### Maximum gap near the Fermi level, distance to the site's neighbours and change in volume per atom across point defects in crystals that contain oxygen

For 9 point defects in crystals that contain oxygen, we calculated the maximum gap near the Fermi level, distance to the site's neighbours and change in volume per atom with PBE, using Quantum ESPRESSO 7.5, and collect the results here.

```
crystal,crystal structure,defect,max. gap near the Fermi level (eV),mean distance to neighbours (Å),change in volume (%)
SiGeO4,I-4,"Ga-doped, cell of 30 atoms",4.4,1.839,2.344
La2O3,P-3m1,"F-doped, +1% biaxial strain in the (0001) plane, cell of 30 atoms",3.5,2.853,0.155
MgCdC2O6,R-3,"Ca-doped, cell of 40 atoms",3.4,2.307,3.722
CsHSO4,P2_1/c,"F-doped, cell of 28 atoms",3.0,1.723,6.090
KLaTi2O6,Amm2,"Hf-doped, cell of 30 atoms",2.4,2.078,2.752
SrTiO3,P4mm,"Y-doped, cell of 30 atoms",2.2,2.704,-0.787
BaCaTi2O6,Pmm2,"Pb-doped, cell of 40 atoms",2.1,2.495,1.198
BaSr2Ti3O9,P-3m1,"F-doped, cell of 30 atoms",1.9,2.215,1.186
YAgO2,P6_3/mmc,"Hg-doped, +1.2% biaxial strain in the (0001) plane, cell of 32 atoms",1.4,2.270,1.133
```

The largest change in volume per atom in the table belongs to F-doped CsHSO4 (6.090 %), the smallest to Y-doped SrTiO3 (-0.787 %). Across the table, distance to the site's neighbours and change in volume per atom mostly move in opposite directions, a larger distance to the site's neighbours usually meaning a smaller change in volume per atom. Despite a distance to the site's neighbours of 2.307 Å, larger than the 1.839 Å of Ga-doped SiGeO4, Ca-doped MgCdC2O6 has a change in volume per atom of 3.722 %, which is larger than the 2.344 % of Ga-doped SiGeO4.